**Table of surface energy and mean nearest-neighbour distance for films that contain chlorine**

We calculated the surface energy and mean nearest-neighbour distance of 6 films that contain chlorine with PET-OMat-S in UPET. The results are collected in the table below.

```
crystal,crystal structure,film,surface energy (J/m²),mean nearest-neighbour distance (Å)
LiCl(110),rock salt,7.2 Å,0.28,2.363
Cs2NaInCl6(110),Fm-3m,11.1 Å,0.16,2.781
Cs2CdCl4(100),I4/mmm,13.4 Å,0.14,2.887
Cs3K2Cl5(110),P4/mmm,8.6 Å,0.13,3.391
K2BrCl(110),P4/mmm,6.6 Å,0.10,3.194
CsAgCl2(001),Cmcm,5.8 Å,0.10,2.789
```

The mean nearest-neighbour distance and the surface energy tend to move in opposite directions: a larger mean nearest-neighbour distance usually goes with a lower surface energy. Cs3K2Cl5(110) and CsAgCl2(001) do not follow this tendency. Cs3K2Cl5(110) has the larger mean nearest-neighbour distance (3.391 Å against 2.789 Å), but its surface energy is higher (0.13 J/m² against 0.10 J/m²).